The formation energy, density and volume per atom in this table came from PBE+D3(BJ) calculations run in VASP, one for each of the 9 crystals of space group Cm that contain selenium. These calculations could not show whether every one of these crystals can actually be made. Some exist only on paper.

| crystal | formation energy (eV/atom) | density (g/cm³) | volume per atom (Å³) |
|---|---|---|---|
| Zr2Se3S | -1.422 | 5.257 | 23.767 |
| Nb3Se5S | -0.907 | 6.330 | 20.566 |
| Nb3WSe4S4 | -0.931 | 6.386 | 19.646 |
| InSbTe2Se | -0.230 | 6.455 | 29.363 |
| ZrHf2Se4S2 | -1.452 | 6.524 | 23.424 |
| In3BiTe4Se2 | -0.306 | 6.970 | 29.107 |
| GeSnBi4Se8 | -0.370 | 7.196 | 27.346 |
| Hf2Se3S | -1.425 | 7.341 | 23.597 |
| Bi2Te2Se | -0.210 | 8.102 | 30.832 |

Looking down the volume per atom column, Bi2Te2Se came out on top with 30.832 Å³, while Nb3WSe4S4 was at the other end with 19.646 Å³. Crystals whose volume per atom was larger usually had a formation energy that was higher as well, with some exceptions.

One exception was Zr2Se3S against Nb3Se5S. Zr2Se3S had the larger volume per atom (23.767 Å³ against 20.566 Å³), yet its formation energy was lower, -1.422 eV/atom against -0.907 eV/atom. Likewise, when we put ZrHf2Se4S2 next to Nb3WSe4S4, ZrHf2Se4S2 had the larger volume per atom at 23.424 Å³ compared with 19.646 Å³, but for formation energy it was the other way round from what the trend suggested, with -1.452 eV/atom for ZrHf2Se4S2 being lower than -0.931 eV/atom for Nb3WSe4S4. Among the 5 crystals that contain sulfur, the average volume per atom was 22.200 Å³, against 29.162 Å³ among all the others.